### Defect formation energy, maximum gap near the Fermi level and outward shift of the neighbours of point defects in crystals that contain yttrium

Calculated with PBE in the unnamed plane-wave code: defect formation energy, maximum gap near the Fermi level and outward shift of the neighbours of 9 point defects in crystals that contain yttrium.

\begin{tabular}{lrrrrr}
\hline
crystal & crystal structure & defect & defect formation energy (eV) & max. gap near the Fermi level (eV) & mean outward shift of neighbours (Å) \\
\hline
YSc2Al2InN6 & P1 & Sc vacancy (site 2 of 2), cell of 35 atoms & 9.058 & 1.89 & 0.33 \\
Y2ScAlN4 & R3m & Sc vacancy (site 2 of 2), cell of 47 atoms & 8.700 & 0.27 & 0.18 \\
YSc4N5 & C2/m & Y vacancy, cell of 49 atoms & 8.177 & 0.46 & 0.12 \\
YSc2InN4 & R3m & Y vacancy, cell of 31 atoms & 7.904 & 1.08 & 0.14 \\
YGa2N3 & P3m1 & Y vacancy, cell of 23 atoms & 4.543 & 0.55 & -0.03 \\
Y2O3 & Ia-3 & Y vacancy (site 2 of 2), cell of 39 atoms & 4.463 & 4.24 & 0.32 \\
Y2Sc3AlN6 & C2/m & N vacancy (site 1 of 2), cell of 35 atoms & 2.912 & 0.27 & 0.09 \\
Y2Sc2InN5 & C2/m & Y-on-Sc antisite, cell of 30 atoms & 0.418 & 0.75 & 0.07 \\
LaYAl2O6 & Imm2 & Y-on-La antisite, cell of 60 atoms & -0.028 & 4.23 & -0.04 \\
\hline
\end{tabular}

The Sc vacancy in YSc2Al2InN6 has the highest defect formation energy in the table, 9.058 eV. The Y-on-La antisite in LaYAl2O6 has the lowest, -0.028 eV. Crystals with a higher defect formation energy mostly have a larger outward shift of the neighbours as well. The Y vacancy in YSc4N5 and the Y vacancy in Y2O3 go against this. The Y vacancy in YSc4N5 has the higher defect formation energy (8.177 eV against 4.463 eV), yet its outward shift of the neighbours is smaller: 0.12 Å against 0.32 Å. Split the table into the 6 crystals that contain scandium and the rest. The mean defect formation energy is 6.195 eV in the first group and 2.993 eV in the second. The Y vacancy in YGa2N3 and the Y vacancy in Y2O3 have nearly the same defect formation energy, 4.543 eV and 4.463 eV. Their outward shift of the neighbours differs clearly: -0.03 Å against 0.32 Å. All defects here are neutral, and atoms are exchanged with the pure elements.